# Computed mean nearest-neighbour distance and density for crystals that contain lithium

For 18 crystals that contain lithium, the mean nearest-neighbour distance and density were calculated with r2SCAN using GPAW 26.7.0, and the results are collected below. Unlike the calculated columns, the mean atomic mass comes from the formula.

\begin{tabular}{lrrrr}
\hline
crystal & structure & mean nearest-neighbour distance (Å) & density (g/cm³) & mean atomic mass (u) \\
\hline
RbLiH2 & P4/mmm & 2.70 & 2.0 & 24 \\
Na3LiCl4 & Pm-3m & 2.75 & 2.2 & 27 \\
LiBr & zinc blende & 2.54 & 2.8 & 43 \\
Li3In & Fm-3m & 2.88 & 3.1 & 34 \\
Li3Ge2 & P4/mbm & 2.61 & 3.3 & 33 \\
Li2Te & antifluorite & 2.83 & 3.4 & 47 \\
Li2Mg2BiAs & P-4m2 & 2.76 & 4.2 & 58 \\
LiInSe2 & I-42d & 2.57 & 4.4 & 70 \\
LiIn & R-3m & 3.03 & 4.8 & 61 \\
LiSb & P4/mmm & 3.12 & 4.9 & 64 \\
Li3Pb & Fm-3m & 2.89 & 5.1 & 57 \\
Li2AgSb & Heusler & 2.84 & 5.7 & 61 \\
LiMgPd2 & Heusler & 2.66 & 7.0 & 61 \\
LiZnAuSn & F-43m & 2.83 & 9.2 & 97 \\
LiCdAuSn & F-43m & 2.92 & 9.4 & 109 \\
LiHg2Bi & Heusler & 3.19 & 10.3 & 154 \\
LiIr & WC type & 2.65 & 12.4 & 100 \\
LiPt & CsCl type & 2.55 & 13.2 & 101 \\
\hline
\end{tabular}

Crystals with a higher mean atomic mass tend to have a higher density as well. Exceptions exist. One is LiInSe2, whose mean atomic mass of 70 u is higher than the 57 u of Li3Pb, while its density of 4.4 g/cm³ is lower than the 5.1 g/cm³ of Li3Pb. The atoms in LiInSe2 take up more room than those in Li3Pb, at 26.4 Å³ per atom against 18.6 Å³. That is why LiInSe2 is the less dense crystal despite its heavier atoms. LiBr and Li3Ge2 likewise deviate from the trend. With 43 u, the mean atomic mass of LiBr is higher than the 33 u of Li3Ge2, but the density of LiBr is lower: 2.8 g/cm³ against 3.3 g/cm³. LiBr is less dense than Li3Ge2 even though its atoms are heavier. The reason is that they take up more room, with a volume per atom of 25.3 Å³ against 16.9 Å³. Values of density range from 2.0 g/cm³ for RbLiH2 to 13.2 g/cm³ for LiPt.